This table gives computed band gaps for 10 crystals of space group Imm2 that contain germanium. The calculations used LAK as implemented in VASP. The geometries come from an earlier relaxation with PBE. Unlike the other columns, the mean atomic mass comes from the formula.

```
crystal       band gap (eV)  mean atomic mass (u)
Mg2Zn2SiGeO8           3.26                    29
ZrTi2GeO8              2.12                    32
SiGe                   0.99                    50
Ge3SnSe2S2             0.73                    70
Sc2GeTe2Se2            0.39                    82
Si8GeC                 0.19                    31
Ge9Pb                  0.00                    86
Si3Ge10Sn3             0.00                    73
GeBi2Te2S2             0.00                   116
GeSb2Te2S2             0.00                    91
```

In most cases, the crystals with a higher mean atomic mass have a smaller band gap. The trend does not hold for SiGe and Si8GeC. SiGe has a mean atomic mass of 50 u, which is higher than the 31 u of Si8GeC. Its band gap of 0.99 eV is still larger than the 0.19 eV of Si8GeC.